Using UPET with PET-MAD-S 1.6+D3(BJ), we computed the elastic constant C33 and elastic constant C13 of 16 crystals that contain selenium. The table summarizes the results. Mean atomic mass is set by the formula alone and is not a calculated quantity.

<table>
<tr><th>crystal</th><th>structure</th><th>C33 (GPa)</th><th>C13 (GPa)</th><th>mean atomic mass (u)</th></tr>
<tr><td>WSe2</td><td>P6_3/mmc</td><td>32.3</td><td>4</td><td>113.93</td></tr>
<tr><td>HfSn3SeS7</td><td>P3m1</td><td>31.9</td><td>11</td><td>69.83</td></tr>
<tr><td>InSbSe3</td><td>R3m</td><td>49.0</td><td>21</td><td>94.70</td></tr>
<tr><td>ZnSiPbSe4</td><td>I-4</td><td>40.5</td><td>22</td><td>88.08</td></tr>
<tr><td>InBiTeSe2</td><td>R3m</td><td>41.9</td><td>20</td><td>121.87</td></tr>
<tr><td>NaBiSe2</td><td>P3m1</td><td>34.6</td><td>9</td><td>97.48</td></tr>
<tr><td>SiSe2</td><td>I-42d</td><td>49.1</td><td>29</td><td>62.01</td></tr>
<tr><td>In4TeSe2S</td><td>R3m</td><td>39.3</td><td>14</td><td>97.11</td></tr>
<tr><td>BiAsTeSe2</td><td>R3m</td><td>42.9</td><td>24</td><td>113.89</td></tr>
<tr><td>Hg7Se2S5</td><td>I-4m2</td><td>61.6</td><td>51</td><td>123.03</td></tr>
<tr><td>Sn2Se3S</td><td>P3m1</td><td>35.1</td><td>15</td><td>84.40</td></tr>
<tr><td>Al2AsPSe4S4</td><td>P-4</td><td>16.9</td><td>11</td><td>50.33</td></tr>
<tr><td>Sn4Te3SeS4</td><td>P3m1</td><td>29.2</td><td>15</td><td>88.74</td></tr>
<tr><td>ZnPbTeSe</td><td>R3m</td><td>26.2</td><td>9</td><td>119.79</td></tr>
<tr><td>NaLiSe</td><td>P4/nmm</td><td>58.5</td><td>17</td><td>36.30</td></tr>
<tr><td>Zn2Hg2SeS3</td><td>R3m</td><td>114.4</td><td>45</td><td>88.39</td></tr>
</table>

Of all entries, Hg7Se2S5 has the highest elastic constant C13, at 51 GPa, and WSe2 the lowest, at 4 GPa. Crystals with a higher elastic constant C13 tend to have a higher elastic constant C33 as well. Compare Al2AsPSe4S4 and WSe2: Al2AsPSe4S4 has the higher elastic constant C13, 11 GPa against 4 GPa, yet its elastic constant C33 of 16.9 GPa is lower than the 32.3 GPa found for WSe2. Another exception is ZnSiPbSe4. Compared with NaLiSe, it has a higher elastic constant C13, 22 GPa against 17 GPa, yet an elastic constant C33 that is lower, 40.5 GPa against 58.5 GPa.